The following table contains calculated net spin moment per atom and band gap on the k-point mesh for 8 crystals of space group R3 that contain arsenic. The calculations were done with PBE+U in VASP. Gaps under 0.1 eV are given as zero.

| crystal | net moment per atom (μB) | gap on the k-point mesh (eV) |
|---|---|---|
| MnFe2AsO6 | 0.6 | 1.3 |
| GaFe2AsO6 | 0.0 | 1.6 |
| Sr11Gd3In3As12 | 0.2 | 0.6 |
| Gd14Sn3As12 | 3.6 | 0.0 |
| Eu14Ga3As9P3 | 3.3 | 0.0 |
| InCo2AsO6 | 0.0 | 0.7 |
| Ni3AsO4F3 | 0.0 | 3.2 |
| Mn3AsO4F3 | 0.0 | 2.5 |

In general, the net spin moment per atom is smaller where the band gap on the k-point mesh is larger, though not in every case. The tendency does not hold for MnFe2AsO6 and Sr11Gd3In3As12. The band gap on the k-point mesh of MnFe2AsO6 is larger (1.3 eV, against 0.6 eV for Sr11Gd3In3As12). Its net spin moment per atom is larger (0.6 μB, against 0.2 μB). Separating the 5 crystals that contain oxygen from the rest gives mean band gaps on the k-point mesh of 1.9 eV and 0.2 eV, respectively.